Calculations with PET-OMAD-S in UPET give the defect formation energy and maximum shift of a host atom of the 10 boron interstitials in crystals that contain nitrogen listed here.

```
crystal,crystal structure,defect,defect formation energy (eV),max. shift of a host atom (Å)
WMoN2,P3m1,"B interstitial, cell of 37 atoms",-0.085,1.144
W3MoN4,P3m1,"B interstitial, cell of 33 atoms",0.535,1.047
ScHf6N8,Fm-3m,"B interstitial, cell of 61 atoms",0.805,0.366
Nb2CN,P-3m1,"B interstitial, cell of 49 atoms",2.199,0.405
TiMoN2,P-3m1,"B interstitial, cell of 37 atoms",2.315,0.106
HfTi2CN2,P3m1,"B interstitial, cell of 25 atoms",3.197,0.500
Ta2Nb3N5,P-6m2,"B interstitial, cell of 41 atoms",3.868,0.090
HfN,rock salt,"B interstitial, cell of 55 atoms",3.900,1.512
ZrN,NiAs type,"B interstitial, cell of 37 atoms",4.441,1.506
Ti6CN5,Cmmm,"B interstitial, cell of 25 atoms",4.518,0.315
```

There is no obvious connection here between the defect formation energy and the maximum shift of a host atom. The B interstitial in ZrN and the B interstitial in Ti6CN5 have nearly the same defect formation energy (4.441 eV and 4.518 eV) but clearly different values of the maximum shift of a host atom: 1.506 Å and 0.315 Å.

All defects considered are neutral. Their energies refer to atoms exchanged with the pure elements.